The table lists the basal-plane phonon-limited electron mobility at 300 K and elastic constant C11 of 6 crystals of space group I4/mmm, calculated with PBEsol in Quantum ESPRESSO. For the mobility, the bands were fitted to HSE06 in VASP, and the electron–phonon couplings come from a GGA in Quantum ESPRESSO.

```
crystal  basal-plane phonon-limited electron mobility at 300 K (cm²/(V s))  C11 (GPa)
Sc2InN3                                                             468.71      403.0
Sc2AlN3                                                             614.89      448.6
Al2Os                                                                99.10      345.3
Mg3ZnO4                                                             255.90      283.1
MgC2                                                                 56.49      103.4
InO                                                                 447.79      111.7
```

Elastic constant C11 and basal-plane phonon-limited electron mobility at 300 K mostly rise together here. One exception: Al2Os has a higher elastic constant C11 than InO (345.3 GPa against 111.7 GPa), while its basal-plane phonon-limited electron mobility at 300 K is lower (99.10 cm²/(V s) against 447.79 cm²/(V s)). The elastic constant C11 is highest for Sc2AlN3 (448.6 GPa) and lowest for MgC2 (103.4 GPa).